# Table of density of states near the Fermi level, maximum atomic spin moment and degree of spin polarisation near the Fermi level for crystals that contain ruthenium

The table lists 8 crystals that contain ruthenium with their density of states near the Fermi level, maximum atomic spin moment and degree of spin polarisation near the Fermi level. All values were calculated with LDA in VASP. The atomic positions and cells had been relaxed with PBE before these runs.

| crystal | structure | DOS within 0.2 eV of the Fermi level (states/eV per atom) | max. spin moment of an atom (μB) | degree of spin polarisation (%) |
|---|---|---|---|---|
| CoPdRu2 | P4/mmm | 1.449 | 0.916 | 4.67 |
| SrRu2PbO6 | P4mm | 0.697 | 0.949 | 10.38 |
| FeRuBi2O6 | R3 | 0.781 | 3.534 | 15.79 |
| Co2Cu4PtRu | P4mm | 0.801 | 1.594 | 18.95 |
| TiRuO4 | Cmmm | 0.630 | 0.668 | 33.76 |
| Fe2RuSbO6 | R3 | 0.638 | 3.494 | 41.18 |
| Ba2NbRuO6 | Fm-3m | 0.390 | 0.745 | 60.68 |
| Ca2NbRuO6 | I4/m | 0.403 | 0.766 | 76.12 |

The degree of spin polarisation near the Fermi level and the density of states near the Fermi level tend to move in opposite ways. A higher degree of spin polarisation near the Fermi level usually comes with a lower density of states near the Fermi level. SrRu2PbO6 and Co2Cu4PtRu are a counterexample. With 18.95 % against 10.38 %, Co2Cu4PtRu has the higher degree of spin polarisation near the Fermi level. But its density of states near the Fermi level is higher: 0.801 states/eV per atom, against 0.697 states/eV per atom for SrRu2PbO6.